### Crystals of space group P2/m that contain sulfur compared by densities of states near the Fermi level

We calculate the densities of states near the Fermi level of 11 crystals of space group P2/m that contain sulfur. We use r2SCAN+rVV10 and run the calculations in VASP 6.6.1. The table below shows the results. Before these calculations we relax all structures with PBE+D3(BJ). We list the mean atomic mass for comparison. It comes from the formula, not from the calculations.

```
crystal	DOS within 0.2 eV of the Fermi level (states/eV per atom)	mean atomic mass (u)
NbPtSe2S2	0.629	85.0
NbPtS4	0.599	69.4
TaWS4	0.481	82.2
VSnS4	0.451	49.6
HfTaTe2S2	0.444	113.1
VGaSe2S2	0.441	57.1
TaSnS4	0.397	71.3
HfVS4	0.341	59.6
ZrTaS4	0.336	66.7
TaIrS4	0.213	83.6
TaGaSe2S2	0.124	78.8
```

In this table the mean atomic mass and the density of states near the Fermi level show no clear relation. The 6 crystals that contain tantalum have a mean density of states near the Fermi level of 0.333 states/eV per atom. The others have a mean of 0.492 states/eV per atom. NbPtSe2S2 has the highest density of states near the Fermi level in the table, at 0.629 states/eV per atom. TaGaSe2S2 has the lowest, at 0.124 states/eV per atom. A similar mean atomic mass does not mean a similar density of states near the Fermi level. NbPtSe2S2 has 85.0 u and TaIrS4 has 83.6 u, but the density of states near the Fermi level is 0.629 states/eV per atom for NbPtSe2S2 and 0.213 states/eV per atom for TaIrS4.